**Calculated estimated Vickers hardness, Debye temperature and minimum direct gap of crystals that contain arsenic**

This section reports the estimated Vickers hardness, Debye temperature and minimum direct gap of 18 crystals that contain arsenic. The values were calculated with CP2K 2026.2, using PBE+D3(BJ).

```
crystal            estimated Vickers hardness (GPa)  elastic Debye temperature (K)  minimum direct gap (eV)
AlIn2As3 (P3m1)                                   4                            270                    0.146
AlInSbAs (Pmm2)                                   4                            259                    0.187
AlIn2As3 (I-4m2)                                  4                            271                    0.247
In4AsP3 (P-43m)                                   4                            273                    0.293
Al3As2N (I-4m2)                                   7                            453                    0.300
AlGaSbAs (R3m)                                    5                            296                    0.373
AlAs (Pa-3)                                       7                            395                    0.395
Ga4As3P (P-43m)                                   7                            356                    0.638
AlBAs2 (P-4m2)                                   10                            483                    0.787
GaBSbAs (R3m)                                     8                            380                    0.805
AlInAsP (Pmm2)                                    5                            331                    1.026
Ga3AsP2 (Imm2)                                    8                            397                    1.204
AlBSbAs (R3m)                                     8                            413                    1.302
Al4AsP3 (Amm2)                                    7                            497                    1.461
AlAs (wurtzite)                                   6                            382                    1.793
Al3As2P (I-4m2)                                   7                            431                    1.886
Al5As3P2 (R3m)                                    7                            440                    2.165
BAs (zinc blende)                                20                            684                    3.324
```

The minimum direct gaps range from 0.146 eV for AlIn2As3 (P3m1) to 3.324 eV for BAs. When the crystals are compared in pairs, the one with the larger minimum direct gap usually also has the higher Debye temperature.

This does not hold for AlInAsP compared with Al3As2N. With a larger minimum direct gap, 1.026 eV versus 0.300 eV, AlInAsP nonetheless has a lower Debye temperature, 331 K versus 453 K. The mean minimum direct gap is 0.380 eV among the 5 crystals that contain indium and 1.264 eV among those that do not.